Density and lattice parameter c for crystals of the NiAs type

We calculated the density and lattice parameter c of 12 crystals of the NiAs type. The method was revTPSS, and the program was VASP. The results are in the table.

| crystal | density (g/cm³) | c (Å) |
|---|---|---|
| SiC | 4.0 | 4.7340 |
| AlN | 4.0 | 4.8702 |
| NiAs | 8.0 | 4.9549 |
| PtSn | 13.1 | 5.4440 |
| AgSn | 8.4 | 5.5083 |
| ZnPt | 13.4 | 5.5208 |
| MnBi | 9.9 | 5.6777 |
| SiGe | 4.8 | 5.8168 |
| AlAs | 4.7 | 5.9801 |
| GaAs | 6.4 | 6.3697 |
| InP | 5.8 | 6.5565 |
| InSb | 7.1 | 7.3348 |

Lattice parameter c and density showed no clear relation in this table. AgSn and ZnPt had nearly the same lattice parameter c, 5.5083 Å and 5.5208 Å. Their density differed clearly: 8.4 g/cm³ against 13.4 g/cm³.